**Computed Young's modulus, transverse speed of sound, lattice parameter a and longitudinal speed of sound of crystals of the CsCl type**

I ran LDA calculations in CP2K 2026.2 for 9 crystals of the CsCl type, and the table gives their Young's modulus, transverse speed of sound, lattice parameter a and longitudinal speed of sound.

| crystal | Young's modulus (GPa) | transverse speed of sound (km/s) | a (Å) | longitudinal speed of sound (km/s) |
|---|---|---|---|---|
| CaCd | 53.3 | 2.1 | 3.72 | 3.69 |
| LaZn | 70.6 | 2.0 | 3.67 | 3.68 |
| CoGe | 90.9 | 1.8 | 2.85 | 4.90 |
| YZn | 91.0 | 2.4 | 3.47 | 4.41 |
| LaTe | 91.6 | 2.2 | 3.87 | 3.93 |
| ScCd | 96.8 | 2.4 | 3.44 | 4.58 |
| InNi | 124.8 | 2.1 | 3.07 | 4.67 |
| GaCo | 202.3 | 2.8 | 2.82 | 5.77 |
| AlNi | 215.9 | 3.6 | 2.82 | 6.88 |

The longitudinal speed of sound and the lattice parameter a tend to move in opposite directions in this set. An exception to this is LaTe. Its longitudinal speed of sound (3.93 km/s) is higher than that of LaZn (3.68 km/s), yet its lattice parameter a (3.87 Å) is larger than the 3.67 Å of LaZn.